## Formation energy and volume per atom of crystals that contain indium

Calculation setup: PET-MAD-S 1.6, code UPET. The table gives formation energy and volume per atom for 15 crystals that contain indium. Mean atomic mass comes from the formula alone, not from the calculations.

```
crystal,structure,formation energy (eV/atom),volume per atom (Å³),mean atomic mass (u)
Al3InC3,P-6m2,0.202,13.7,33.11
InBi,NiAs type,0.040,31.3,161.90
GaIn2BN4,P3m1,-0.082,12.1,45.78
Ga2In2Bi3P,Pmm2,-0.091,31.7,128.38
Zn2In3CdPt2,I4mm,-0.211,18.2,122.22
Al2GaIn2Sb5,Cm,-0.237,31.5,96.21
TiInCN,R3m,-0.285,11.5,47.18
In3As2P,Cmc2_1,-0.373,27.5,87.55
GaIn3As2P2,Pmm2,-0.381,25.6,78.25
Ga2In4As3P3,Cm,-0.386,25.1,76.37
Ga2In2AsP3,Pmm2,-0.410,23.5,67.12
AlIn2As2P,Cm,-0.463,25.5,72.91
InTlSe2,I4/mcm,-0.682,28.9,119.29
Al4Ga3InN8,Pm,-1.057,11.4,34.00
CsKInAgCl6,P4/nmm,-1.649,28.4,60.74
```

As a rule, mean atomic mass and volume per atom go up together here: a higher mean atomic mass mostly comes with a larger volume per atom. The tendency breaks for Zn2In3CdPt2 and CsKInAgCl6. Although the mean atomic mass of Zn2In3CdPt2 (122.22 u) is higher than that of CsKInAgCl6 (60.74 u), the volume per atom of Zn2In3CdPt2 (18.2 Å³) is smaller than that of CsKInAgCl6 (28.4 Å³). Volume per atom ranges from 11.4 Å³ for Al4Ga3InN8 to 31.7 Å³ for Ga2In2Bi3P. The 3 crystals that contain nitrogen have a mean volume per atom of 11.7 Å³, the rest a mean of 25.9 Å³.